**Fermi velocity and density of states near the Fermi level of crystals that contain nickel**

We ran MS2 calculations in VASP 6.6.1 for 8 crystals that contain nickel. The table shows the resulting Fermi velocity and density of states near the Fermi level. We did not relax the structures with the same method. The relaxation was done before, with r2SCAN. The mean atomic mass is not a calculated result. It follows from the formula.

| crystal | mean atomic mass (u) | mean Fermi velocity (×10⁵ m/s) | DOS within 0.2 eV of the Fermi level (states/eV per atom) |
|---|---|---|---|
| Ni2AuBi (F-43m) | 130.8 | 3.674 | 0.87 |
| Ni2AuSn (F-43m) | 108.3 | 5.893 | 0.61 |
| InNi2Au (F-43m) | 107.3 | 5.249 | 0.66 |
| NiRh2 (Immm) | 88.2 | 2.880 | 1.52 |
| AlNi2Au (F-43m) | 85.3 | 5.181 | 0.62 |
| FeNi3 (Cu3Au type) | 58.0 | 3.837 | 0.62 |
| VNi2 (Immm) | 56.1 | 3.534 | 0.84 |
| NiSi (Pmmn) | 43.4 | 6.020 | 0.26 |

- NiRh2 has the lowest Fermi velocity of all entries. NiSi has the highest Fermi velocity.
- Compare the density of states near the Fermi level and Fermi velocity columns. Mostly, where the density of states near the Fermi level is higher, the Fermi velocity is lower.
- Compare InNi2Au (density of states near the Fermi level 0.66 states/eV per atom, Fermi velocity 5.249 ×10⁵ m/s) with FeNi3 (density of states near the Fermi level 0.62 states/eV per atom, Fermi velocity 3.837 ×10⁵ m/s). InNi2Au has the higher density of states near the Fermi level, yet the higher Fermi velocity.
- The density of states near the Fermi level of Ni2AuSn is 0.61 states/eV per atom. That of FeNi3 is 0.62 states/eV per atom, almost the same. Still, their Fermi velocity values differ clearly: 5.893 ×10⁵ m/s and 3.837 ×10⁵ m/s.